A table of band gaps for crystals of space group P4/m

Using r2SCAN in GPAW, we calculated the band gaps of 7 crystals of space group P4/m, and the results are listed below. For the record, PBEsol was used to relax the crystal structures before these values were calculated. Unlike the other columns, the mean atomic mass comes straight from the formula rather than from the calculations.

```
crystal        mean atomic mass (u)  band gap (eV)
SrZrB4C4                         27          0.000
SrHfB4C4                         36          0.000
Na2TaNbO6                        42          2.425
Sr2HfTiO6                        50          2.928
Sr4Ta2AlGaO12                    50          3.437
Sr2ZrHfO6                        54          4.061
Sr2HfSnO6                        57          4.287
```

In most cases, the crystals with a larger band gap also show a higher mean atomic mass.